**Computed values for crystals of four elements: density and volume per atom**

The table lists the density and volume per atom of 10 crystals of four elements, calculated with MACE-MPA-0 in MACE. The mean atomic mass is simply worked out from the formula, not obtained from the calculations.

\begin{tabular}{lrrr}
\hline
crystal & mean atomic mass (u) & density (g/cm³) & volume per atom (Å³) \\
\hline
Nb2V2WC5 (R-3m) & 53 & 8.587 & 10.28 \\
HfVAlC (P3m1) & 67 & 7.746 & 14.39 \\
TaNbIn2Se4 (P-6m2) & 102 & 7.005 & 24.28 \\
LaAgSO (P4/nmm) & 74 & 6.526 & 18.75 \\
Sr2ZrSnO6 (P4/mcc) & 48 & 5.679 & 14.07 \\
KHf2BiS6 (P4/mmm) & 80 & 5.382 & 24.60 \\
Sr2NbSbO6 (Amm2) & 49 & 5.164 & 15.62 \\
NaGa2CuO4 (P-6m2) & 36 & 4.995 & 12.05 \\
BaSiSO6 (F-43m) & 33 & 4.876 & 11.10 \\
Al2CdS2O2 (Imma) & 37 & 4.297 & 14.49 \\
\hline
\end{tabular}

- The highest density belongs to Nb2V2WC5, at 8.587 g/cm³. The lowest density belongs to Al2CdS2O2, at 4.297 g/cm³.
- The mean atomic mass mostly follows the density: crystals with a higher density generally show a higher mean atomic mass.
- Compare Nb2V2WC5 with KHf2BiS6: the density is higher for Nb2V2WC5 (8.587 g/cm³) than for KHf2BiS6 (5.382 g/cm³), while the mean atomic mass of Nb2V2WC5 (53 u) is lower than that of KHf2BiS6 (80 u). This is an exception to the tendency.
- With a volume per atom of 24.60 Å³, the atoms of KHf2BiS6 are spread more widely than those of Nb2V2WC5 at 10.28 Å³. This is why KHf2BiS6 is the less dense of the two even though its atoms are heavier.
- Among the crystals, 6 contain oxygen. Their mean density is 5.256 g/cm³, while the other crystals have a mean of 7.180 g/cm³.